A table of crystals of space group Pm and their density and transverse speed of sound

This table collects 19 crystals of space group Pm together with their density and transverse speed of sound. The values come from calculations with PET-OMAD-S, run in UPET 0.3.1. The mean atomic mass is worked out from the formula, not from the calculations. Calculations of this kind say nothing about whether each of these crystals can be made, and some of them exist only on paper.

| crystal | mean atomic mass (u) | density (g/cm³) | transverse speed of sound (km/s) |
|---|---|---|---|
| ZnCd2Te3 | 112.2 | 5.8 | 1.7 |
| Ag6AsPTe8 | 110.9 | 6.2 | 1.3 |
| HfTa3Si4 | 104.2 | 11.2 | 2.8 |
| PdPt3Si4 | 100.5 | 11.3 | 2.4 |
| MgZn2CdTe4 | 97.2 | 5.2 | 1.8 |
| ZrTa3Si4 | 93.3 | 10.0 | 3.0 |
| Zn3HgTeSe2S | 89.3 | 6.1 | 1.9 |
| ScRh6Te2C2 | 85.6 | 9.4 | 1.8 |
| TaNbSbPS2 | 81.8 | 7.3 | 2.7 |
| Mo4SiGe7 | 76.7 | 8.4 | 3.6 |
| RbLaAl2As2 | 71.4 | 3.7 | 2.0 |
| HfTiTa2Si8 | 67.7 | 7.6 | 3.3 |
| Ga3In2Sb3N8 | 57.3 | 6.4 | 2.1 |
| AlGaAsP | 50.7 | 3.9 | 3.2 |
| HfTi2VSi8 | 45.8 | 5.4 | 4.2 |
| Ti3VSi3Ge | 43.9 | 5.1 | 3.2 |
| HfSi4GeN8 | 34.0 | 4.8 | 3.3 |
| Al2Ga2PN3 | 33.3 | 4.3 | 3.8 |
| Al2GaB5N8 | 18.1 | 3.9 | 6.6 |

Crystals with a higher mean atomic mass mostly have a lower transverse speed of sound. The trend is not followed by HfTa3Si4 and ScRh6Te2C2. The mean atomic mass of HfTa3Si4 is higher (104.2 u, against 85.6 u for ScRh6Te2C2), while the transverse speed of sound of HfTa3Si4, at 2.8 km/s, is higher than the 1.8 km/s of ScRh6Te2C2. ZrTa3Si4 and RbLaAl2As2 are another exception: ZrTa3Si4 has the higher mean atomic mass (93.3 u against 71.4 u), yet its transverse speed of sound is higher than that of RbLaAl2As2 (3.0 km/s against 2.0 km/s). Of all the crystals in the table, Al2GaB5N8 has the highest transverse speed of sound, 6.6 km/s, and Ag6AsPTe8 has the lowest, 1.3 km/s. The 5 crystals that contain tellurium have a mean transverse speed of sound of 1.7 km/s. For the others, the mean is 3.3 km/s.